We calculated the elastic constant C11 and Debye temperature of 11 crystals that contain mercury with Stillinger-Weber in LAMMPS, and the table summarizes the results.

```
crystal,C11 (GPa),elastic Debye temperature (K)
HgTe (P6_422),57.5,94.0
HgTe (zinc blende),56.6,138.3
Hg4Te2SeS (P3m1),70.1,152.7
ZnHg4Te4Se (I-4),64.9,153.0
ZnCd2HgTe4 (P3m1),75.1,177.9
Cd3Hg2Te3Se2 (R3m),75.2,181.3
Hg4SeS3 (P3m1),96.0,192.2
HgS (wurtzite),102.8,202.7
CdHg4S5 (I-4m2),106.4,222.9
Cd2Hg5S7 (R3m),107.7,232.0
ZnHgS2 (P6_3mc),130.4,254.6
```

The elastic constant C11 ranges from 56.6 GPa for HgTe (zinc blende) to 130.4 GPa for ZnHgS2. The elastic constant C11 and the Debye temperature tend to go together in this table: a higher elastic constant C11 usually comes with a higher Debye temperature. HgTe (P6_422) and HgTe (zinc blende) go against this trend. HgTe (P6_422) has the higher elastic constant C11 of the two (57.5 GPa against 56.6 GPa), yet its Debye temperature (94.0 K) is lower than that of HgTe (zinc blende) (138.3 K). The 6 crystals that contain tellurium have a mean elastic constant C11 of 66.6 GPa, compared with 108.7 GPa for the others.